## Density and band gap of crystals of three elements

Calculated density and band gap for 8 crystals of three elements. Method WC, program SIESTA.

```
crystal   structure  density (g/cm³)  band gap (eV)
Ti2AlC         R-3m            4.045           0.00
Sc3GaN4        Pmm2            4.241           1.02
YCuO2          R-3m            5.069           2.69
LiCoO2         R-3m            5.092           0.89
GaIn2N3        Immm            7.991           0.17
MgIn3Pt2        R3m            9.792           0.00
HfPbO3          R3m           10.193           2.79
Au4GePb       I-4m2           14.476           0.00
```

No clear relation between band gap and density in this table. Averaged over the 3 crystals that contain oxygen, the band gap is 2.12 eV. Over the rest it is 0.24 eV.